The table below lists shear modulus and elastic constant C13 for 12 crystals that contain arsenic. All values were calculated with PET-OMAD-S in UPET 0.3.1. These results do not tell us which of the crystals can be made. Some have never been made and exist only on paper.

```
crystal     structure  shear modulus (GPa)  C13 (GPa)
Ga3In2AsN6       P3m1                   45      85.28
Al2B6AsP7        P3m1                   74      81.43
Al7As5P2          R3m                   38      38.21
Al3Ga2BAs6       P3m1                   39      36.97
Ga6As            R-3m                   22      25.68
Ga7Sb6As          R3m                   27      26.23
Li2Mg3As2S     P4/mmm                   26      28.99
Ga7Sb4As3         R3m                   31      27.10
Al4SbAs2P       P-42m                   35      50.44
Bi4SbAs3          R3m                   22      28.90
Ga2In2AsN3        R3m                   39      69.22
K2Ca2SbAs        P4mm                   10      14.98
```

Al2B6AsP7 comes out with the highest shear modulus, 74 GPa. At the other end is K2Ca2SbAs, with 10 GPa. Crystals with a higher shear modulus mostly have a higher elastic constant C13 as well. It is a tendency, not a strict rule. Against this, Al3Ga2BAs6 has a higher shear modulus than Al4SbAs2P (39 GPa against 35 GPa). Its elastic constant C13, 36.97 GPa, is lower than that of Al4SbAs2P, 50.44 GPa. Ga7Sb6As and Bi4SbAs3 form a further exception. Ga7Sb6As has 27 GPa for its shear modulus and Bi4SbAs3 has 22 GPa, so the shear modulus of Ga7Sb6As is higher. Even so, Ga7Sb6As has an elastic constant C13 of 26.23 GPa, which is lower than the 28.90 GPa of Bi4SbAs3. 3 crystals in the table contain phosphorus. Their mean shear modulus is 49 GPa, against 29 GPa for the others.